Calculated with PBEsol in GPAW 26.7.0, the mean nearest-neighbour distance and net spin moment per atom of 6 crystals that contain cobalt are listed here.

| crystal | structure | mean nearest-neighbour distance (Å) | net moment per atom (μB) |
|---|---|---|---|
| MnFe2Co | Imma | 2.4268 | 1.986 |
| MnFeCoPt | Pmm2 | 2.4569 | 0.000 |
| AlCo2Ir | Immm | 2.4729 | 0.852 |
| LaCo2As2 | I4/mmm | 2.4953 | 0.332 |
| Co3Ni3PtW | P-4m2 | 2.5099 | 0.405 |
| CoCuRhIr | P3m1 | 2.5648 | 0.682 |

No clear link between net spin moment per atom and mean nearest-neighbour distance appears here. MnFe2Co has the largest net spin moment per atom in the table, 1.986 μB. The smallest belongs to MnFeCoPt, with 0.000 μB.